# Calculated degree of spin polarisation near the Fermi level, lattice parameter c and formation energy of crystals of space group P-6

We ran PBEsol calculations in VASP for 13 crystals of space group P-6. The table shows the resulting degree of spin polarisation near the Fermi level, lattice parameter c and formation energy.

| crystal | degree of spin polarisation (%) | c (Å) | formation energy (eV/atom) |
|---|---|---|---|
| Mn3Pd3AsP2 | 23.57 | 3.584 | -0.34 |
| Pd3Ru3Si2Ge | 0.60 | 3.636 | -0.36 |
| Lu3Mn3Ga2Si | 45.08 | 4.018 | -0.37 |
| Mn3Ru3AsP2 | 6.06 | 3.459 | -0.41 |
| Co3Pd3Si2Ge | 45.20 | 3.586 | -0.48 |
| Mn3Ni3AsP2 | 60.94 | 3.424 | -0.52 |
| Nb3Co3SiGe2 | 8.20 | 3.658 | -0.55 |
| Ti3V3Si2Ge | 27.04 | 3.336 | -0.62 |
| TaCrWN3 | 70.60 | 2.809 | -0.63 |
| EuLuCl6 | 98.76 | 3.982 | -2.13 |
| SmLuCl6 | 99.98 | 4.008 | -2.18 |
| LaSmCl6 | 99.92 | 4.240 | -2.32 |
| LaNdCl6 | 100.00 | 4.251 | -2.40 |

LaNdCl6 has the highest degree of spin polarisation near the Fermi level, at 100.00 %. Pd3Ru3Si2Ge has the lowest degree of spin polarisation near the Fermi level, at 0.60 %. Crystals with a higher degree of spin polarisation near the Fermi level mostly have a lower formation energy. Lu3Mn3Ga2Si and Nb3Co3SiGe2 break the trend. With 45.08 %, the degree of spin polarisation near the Fermi level of Lu3Mn3Ga2Si is higher than the 8.20 % of Nb3Co3SiGe2. The formation energy of Lu3Mn3Ga2Si is higher, though: -0.37 eV/atom against -0.55 eV/atom. Of the crystals, 4 contain chlorine. Their mean degree of spin polarisation near the Fermi level is 99.67 %, against 31.92 % for the others.